### Results for films that contain silicon: minimum direct gap, electron affinity and ionisation energy

This table gives the minimum direct gap, electron affinity and ionisation energy for 10 films that contain silicon. The values come from calculations with PBE, done in VASP 6.6.1. Before these calculations, the structures were relaxed with PBEsol.

```
crystal         crystal structure             film  minimum direct gap (eV)  electron affinity (eV)  ionisation energy (eV)
Sc2Si2O7(110)                C2/m           10.2 Å                     4.33                    2.97                     7.2
MgSiO3(100)                  C2/m            5.2 Å                     2.98                    3.37                     6.3
Si2CN4(010)                P2_1/m            5.5 Å                     2.42                    3.62                     6.0
Si3Sn(11-20)                  R3m  4.0 Å, H-capped                     2.04                    3.01                     5.1
SiC(10-10)                 P6_3mc  8.0 Å, H-capped                     2.75                    2.28                     5.0
SiGe(11-20)                  P3m1  3.9 Å, H-capped                     2.14                    2.85                     5.0
Si3Ge2C(11-20)               P3m1            3.6 Å                     0.72                    4.35                     4.9
Si2Ge(11-20)                 P3m1  5.8 Å, H-capped                     1.51                    3.26                     4.8
Si5Ge(100)                   Imm2  7.7 Å, H-capped                     1.19                    3.53                     4.7
Si2Ge3Sn(010)                Imm2  6.1 Å, H-capped                     1.08                    3.33                     4.3
```

Crystals with a higher ionisation energy mostly have a larger minimum direct gap as well. There are exceptions. The tendency fails for Si3Ge2C(11-20) and Si5Ge(100). Of the two, Si3Ge2C(11-20) has the higher ionisation energy, with 4.9 eV against 4.7 eV. But the minimum direct gap of Si3Ge2C(11-20) is smaller: 0.72 eV against 1.19 eV.

Of all crystals in the table, Sc2Si2O7(110) has the highest ionisation energy, at 7.2 eV. The lowest ionisation energy belongs to Si2Ge3Sn(010), at 4.3 eV. The 5 crystals that contain germanium have a mean ionisation energy of 4.7 eV. For the others, the mean is 5.9 eV.